Crystals that contain phosphorus: volume per atom and density

The following table gives calculated values of volume per atom and density for 16 crystals that contain phosphorus. All values were obtained with MACE-MPA-0 in MACE.

| crystal | volume per atom (Å³) | density (g/cm³) |
|---|---|---|
| WP (rock salt) | 15.16 | 11.76 |
| Ta3NbV2AsP5 (Cm) | 15.17 | 8.82 |
| Zn4Cu4AsP3 (P-43m) | 15.85 | 5.97 |
| Mn2PI (R-3m) | 20.21 | 5.50 |
| Ga4Sb3P (Amm2) | 27.46 | 5.10 |
| MoP2 (Pa-3) | 18.14 | 4.82 |
| SnPN3 (Amm2) | 14.16 | 4.50 |
| Ga10SbAsP8 (Pm) | 21.93 | 4.32 |
| AlGaSbP (P3m1) | 25.13 | 4.12 |
| Al3InSb2P2 (Pm) | 25.96 | 4.01 |
| NaP2HO6 (R32) | 7.55 | 4.00 |
| Al5Sb3AsP (P1) | 26.25 | 3.83 |
| Sc2GaP3 (P-6m2) | 18.54 | 3.77 |
| LiMnPO4 (Pnma) | 11.34 | 3.28 |
| SrMg2P2 (P-3m1) | 23.02 | 2.86 |
| Al2BP3 (P3m1) | 17.85 | 2.44 |

Of the crystals listed, WP has the highest density, at 11.76 g/cm³, and Al2BP3 the lowest density, at 2.44 g/cm³. Comparing the volume per atom with the density across the table reveals no consistent pattern. Density follows directly from the mean atomic mass and the volume per atom, as their quotient. Taking the mass in u and the volume in Å³, one multiplies by 1.6605 to obtain g/cm³.